The table that follows gathers 6 crystals of three elements together with their band gaps. The values are not measured but calculated, with PBE+D3(BJ) as implemented in SIESTA 5.4.2. Before these calculations, I relaxed the structures with a different method, r2SCAN. The mean atomic mass is derived from the formula of each crystal and not from the calculations. As is common with PBE+D3(BJ), the calculated band gaps are usually smaller than those found in measurements.

```json
[
  {"crystal": "CaClF (P6_3/mmc)", "mean atomic mass (u)": 31.51, "band gap (eV)": 5.63},
  {"crystal": "Li2GeO3 (Cmc2_1)", "mean atomic mass (u)": 22.42, "band gap (eV)": 3.85},
  {"crystal": "CaSb2O6 (P-31m)", "mean atomic mass (u)": 42.18, "band gap (eV)": 2.92},
  {"crystal": "NaBiS2 (R-3m)", "mean atomic mass (u)": 74.02, "band gap (eV)": 1.48},
  {"crystal": "Cd5Se4S (Imm2)", "mean atomic mass (u)": 91.00, "band gap (eV)": 0.75},
  {"crystal": "SnSeS (Imma)", "mean atomic mass (u)": 76.58, "band gap (eV)": 0.52}
]
```

The largest band gap in the table belongs to CaClF and the smallest to SnSeS. There is a tendency, though not a strict one, for the mean atomic mass to decrease as the band gap increases. I note an exception in CaClF and Li2GeO3. Although CaClF has a larger band gap (5.63 eV) than Li2GeO3 (3.85 eV), its mean atomic mass of 31.51 u is higher than the 22.42 u found for Li2GeO3.